For 8 sheets that contain rhenium, the minimum direct gap and energy above the bulk were calculated with PBE+D3(BJ), using GPAW 26.7.0, and are collected in the table.

\begin{tabular}{lrrr}
\hline
crystal & form & minimum direct gap (eV) & energy above the bulk (J/m²) \\
\hline
Re3Te2Se2Br & single layer & 0.926 & 0.411 \\
VReTeS3 & single layer & 1.040 & 0.608 \\
MnReS4 & single layer & 1.048 & 0.453 \\
NbReMo2S8 & 2 layers & 1.131 & 0.558 \\
Re3Se4Cl & 2 layers & 1.274 & 0.451 \\
NbReWS6 & 2 layers & 1.307 & 0.559 \\
TaReS4 & 3 layers & 1.371 & 0.572 \\
Re3S4Cl & 2 layers & 1.385 & 0.397 \\
\hline
\end{tabular}

In these data, the minimum direct gap gives no clear indication of the energy above the bulk.